The numbers below are calculated, not measured. They give mean nearest-neighbour distance and density for 14 crystals of space group P6_3/mmc, from LDA runs in SIESTA. The mean atomic mass isn't a calculated result. It follows from the formula.

| crystal | mean nearest-neighbour distance (Å) | density (g/cm³) | mean atomic mass (u) |
|---|---|---|---|
| In | 3.26 | 7.729 | 114.8 |
| BaTl2 | 3.21 | 9.435 | 182.0 |
| Na3Sb | 3.05 | 2.891 | 47.7 |
| Ti3In | 2.86 | 6.309 | 64.6 |
| Na3P | 2.83 | 1.889 | 25.0 |
| SrIn2As2 | 2.77 | 5.687 | 93.4 |
| Al3Si | 2.75 | 2.950 | 27.3 |
| WSe2 | 2.53 | 9.553 | 113.9 |
| Li2S | 2.29 | 1.689 | 15.3 |
| Ti2CS | 2.21 | 4.875 | 35.0 |
| WMo3C4 | 2.18 | 10.596 | 65.0 |
| Ti3SiC2 | 2.18 | 4.689 | 32.6 |
| YAuO2 | 2.07 | 8.361 | 79.5 |
| CaCN2 | 1.54 | 2.412 | 20.0 |

Crystals with a higher density mostly have a higher mean atomic mass as well. It's a tendency, not a rule. Compare WMo3C4 with In. WMo3C4 has a higher density (10.596 g/cm³ against 7.729 g/cm³). Its mean atomic mass, though, is lower: 65.0 u against 114.8 u. In is less dense than WMo3C4 even though its atoms are heavier. The reason is that they take up more room: 24.669 Å³ per atom against 10.181 Å³. Compare BaTl2 and WSe2. Their densities are close, 9.435 g/cm³ and 9.553 g/cm³. Their mean atomic masses, 182.0 u and 113.9 u, are clearly apart. The density ranges from 1.689 g/cm³ for Li2S to 10.596 g/cm³ for WMo3C4.